Calculated ionisation energy, electron affinity and band gap of films with (11-20) faces

The table lists the ionisation energy, electron affinity and band gap of 9 films with (11-20) faces, calculated with PW91 in GPAW. The crystal structures were relaxed beforehand with a different method, PBEsol.

| crystal | crystal structure | film | ionisation energy (eV) | electron affinity (eV) | band gap (eV) |
|---|---|---|---|---|---|
| BaCaF4(11-20) | R-3m | 10.3 Å | 6.4 | 1.0 | 5.38 |
| AlBN2(11-20) | P3m1 | 5.7 Å | 5.1 | 2.8 | 2.36 |
| Zn2TeSe(11-20) | P3m1 | 6.2 Å | 5.6 | 3.4 | 2.22 |
| ZnCd2Te3(11-20) | P3m1 | 6.7 Å | 5.2 | 3.5 | 1.70 |
| ZnHgSeS(11-20) | R3m | 8.1 Å | 5.8 | 4.5 | 1.27 |
| In3As2P(11-20) | P3m1 | 8.5 Å | 5.0 | 4.0 | 0.99 |
| GaInSb2(11-20) | P3m1 | 8.9 Å | 4.8 | 3.9 | 0.95 |
| GaAlAs2(11-20) | R3m | 18.0 Å | 5.0 | 4.1 | 0.92 |
| GeTe(11-20) | R3m | 4.2 Å | 4.5 | 4.1 | 0.41 |

The ionisation energy generally follows the band gap: a larger band gap mostly comes with a higher ionisation energy. The tendency does not hold for AlBN2(11-20) and ZnHgSeS(11-20). With 2.36 eV against 1.27 eV, AlBN2(11-20) leads in band gap, while its ionisation energy of 5.1 eV is lower than the 5.8 eV of ZnHgSeS(11-20). Of all entries, BaCaF4(11-20) has the largest band gap, 5.38 eV, and GeTe(11-20) the smallest, 0.41 eV.